# Table of volume per atom, formation energy, Young's modulus and bulk modulus for crystals of space group I-4

The volume per atom, formation energy, Young's modulus and bulk modulus of 18 crystals of space group I-4 were calculated with SevenNet-l3i5+D3(BJ), using SevenNet, and are collected in the table. Calculations of this kind do not show whether all of these crystals can be made, and some exist only on paper.

```
crystal     volume per atom (Å³)  formation energy (eV/atom)  Young's modulus (GPa)  bulk modulus (GPa)
AlNO4                       11.1                     -1.0694                     59                  50
Zn4SiSnO8                   12.6                     -1.7200                     83                 109
Zn2GePbP4                   21.8                     -0.0606                     63                  67
InCu2BSe4                   20.5                     -0.2327                     58                  70
Zn4SiGeO8                   12.0                     -1.8196                    107                 125
ZrHfSiGeO8                  10.2                     -2.8921                    236                 231
HfZn4SiO8                   12.7                     -2.0966                     79                 115
GaIn4Sb5                    33.7                     -0.0474                     35                  42
AlInCu2Te4                  28.3                     -0.2282                     51                  54
GaIn4N5                     14.9                     -0.1262                    142                 140
BNO4                         7.8                     -0.8041                    239                 113
Ge5SnN8                     12.0                     -0.0772                    211                 176
AlGaAg2S4                   21.1                     -0.6980                     40                  70
AlCu2BSe4                   19.0                     -0.3391                     68                  73
ZrHfGe2O8                   10.5                     -2.6362                    230                 220
Hf2SiGeO8                   10.1                     -2.9439                    247                 235
GaCu2BSe4                   19.1                     -0.2696                     65                  70
LiPbBO4                     11.8                     -1.7057                     79                  71
```

- At 235 GPa, the bulk modulus of Hf2SiGeO8 is the highest in the table. That of GaIn4Sb5, 42 GPa, is the lowest.
- There is a general tendency for the bulk modulus to increase with the Young's modulus.
- The tendency does not hold for AlNO4 and AlGaAg2S4. Although AlNO4 has the higher Young's modulus of the two (59 GPa, 40 GPa), its bulk modulus of 50 GPa is lower than the 70 GPa of AlGaAg2S4.
- Compare ZrHfSiGeO8 and BNO4: the Young's modulus is 236 GPa and 239 GPa, practically the same, but the bulk modulus is 231 GPa and 113 GPa.
- Splitting the table, the 4 crystals that contain hafnium average 200 GPa in bulk modulus, while the others average 88 GPa.